For 11 crystals that contain palladium we calculated the net spin moment per atom, density of states near the Fermi level, Fermi velocity and degree of spin polarisation near the Fermi level with PBEsol, running Quantum ESPRESSO, and the results are summarised below.

| crystal | net moment per atom (μB) | DOS within 0.2 eV of the Fermi level (states/eV per atom) | mean Fermi velocity (×10⁵ m/s) | degree of spin polarisation (%) |
|---|---|---|---|---|
| Ni3Pd (P-6m2) | 0.6 | 2.0 | 1.994 | 81.2 |
| Ni2PdPt (Cmmm) | 0.5 | 1.6 | 2.651 | 64.3 |
| CoNi2Pd (P3m1) | 0.9 | 1.4 | 2.475 | 75.5 |
| CoNiPd2 (P2/m) | 0.8 | 1.3 | 2.506 | 77.4 |
| CoNiPd2 (P3m1) | 0.8 | 1.2 | 2.911 | 67.7 |
| Co2PdPt (Pmmm) | 1.1 | 1.2 | 3.096 | 69.2 |
| Co3Pd (R-3m) | 1.4 | 1.1 | 3.018 | 70.6 |
| Co3Pd (Imm2) | 1.4 | 0.9 | 3.381 | 69.0 |
| FePd (NiAs type) | 1.6 | 0.9 | 3.513 | 68.5 |
| Fe3Pd (Immm) | 2.1 | 0.8 | 3.388 | 61.9 |
| Mn2PdPt (Pmmm) | 2.2 | 0.5 | 5.559 | 31.4 |

The highest density of states near the Fermi level belongs to Ni3Pd (2.0 states/eV per atom), the lowest density of states near the Fermi level to Mn2PdPt (0.5 states/eV per atom). In most cases a crystal with a larger net spin moment per atom has a lower density of states near the Fermi level. The tendency does not hold for CoNi2Pd against CoNiPd2 (P3m1): the net spin moment per atom is larger for CoNi2Pd (0.9 μB against 0.8 μB), whereas its density of states near the Fermi level is higher (1.4 states/eV per atom against 1.2 states/eV per atom). The 5 crystals that contain nickel have a mean density of states near the Fermi level of 1.5 states/eV per atom, against 0.9 states/eV per atom for the rest.